Calculations with r2SCAN in the unnamed code gave the volume per atom and density of 11 crystals that contain bismuth. The table below shows the results. Unlike the other values, the mean atomic mass follows directly from the formula.

```
crystal	mean atomic mass (u)	volume per atom (Å³)	density (g/cm³)
BiPO4 (I4_1/amd)	51	13.078	6.432
GeBiSbS4 (I-4m2)	76	23.974	5.260
ZnCu6Bi (P-6m2)	82	13.852	9.824
Bi4IBr3O4 (Pm)	106	23.451	7.474
LiBi (P4/mmm)	108	23.888	7.505
In2CuBiSe2 (I-4m2)	110	28.852	6.332
ScGeBiTe4 (Cccm)	120	31.568	6.289
CdSiBi2 (I-42d)	140	33.640	6.892
BiSb (R3m)	165	34.364	7.991
AuSn2Bi2 (C222)	170	27.975	10.119
Au2SnBi (P-6m2)	180	24.515	12.220
```

BiSb has the largest volume per atom in the table (34.364 Å³). The smallest belongs to BiPO4 (13.078 Å³). Crystals with a larger volume per atom mostly have a higher mean atomic mass as well. ScGeBiTe4 goes against this tendency when set beside Au2SnBi. Its volume per atom is larger (31.568 Å³ against 24.515 Å³). Its mean atomic mass is lower (120 u against 180 u).